Using the unnamed code at the r2SCAN level, the band gap, shortest interatomic distance and volume per atom were obtained for 8 crystals that contain lithium. They are listed below.

```
crystal              band gap (eV)  shortest distance (Å)  volume per atom (Å³)
LiCl (rock salt)              7.29                   2.56                  16.7
CsLiBr2 (P4/nmm)              4.97                   2.49                  33.4
LiAlH4 (I4_1/a)               4.56                   1.63                   8.9
LiF (zinc blende)             8.66                   1.86                   9.9
Li3N (P6/mmm)                 1.48                   1.93                  10.9
LiH (rock salt)               3.63                   2.00                   8.0
Li2O (antifluorite)           5.77                   1.98                   8.0
LiNbO3 (R3c)                  4.01                   1.88                  10.6
```

No consistent trend connects the band gap with the volume per atom in the table. The extremes of band gap are LiF with 8.66 eV and Li3N with 1.48 eV.